This table contains band gaps of 9 crystals that contain silicon. The values come from PBE+D3 calculations run in CP2K. The crystal structures were relaxed with PBEsol beforehand. Mean atomic masses are derived from the formulas, not from the calculations.

```
crystal	structure	mean atomic mass (u)	band gap (eV)
Si3GeSnC3	P3m1	39	0.0
SiSnC2	P6_3mc	43	1.7
SiGe3O8	C2/m	31	2.1
Ge2SiN4	Cc	33	2.5
ZnSiO3	R32	28	3.2
Si3SnO8	P2	28	3.6
Si3N4	I-43d	20	4.1
Si3GeO8	P3	24	4.7
SiCO4	C222_1	17	6.5
```

Crystals with a higher mean atomic mass tend to have a smaller band gap. SiSnC2 and Si3GeSnC3 do not follow this tendency. SiSnC2 has the higher mean atomic mass (43 u against 39 u), but its band gap is larger (1.7 eV against 0.0 eV).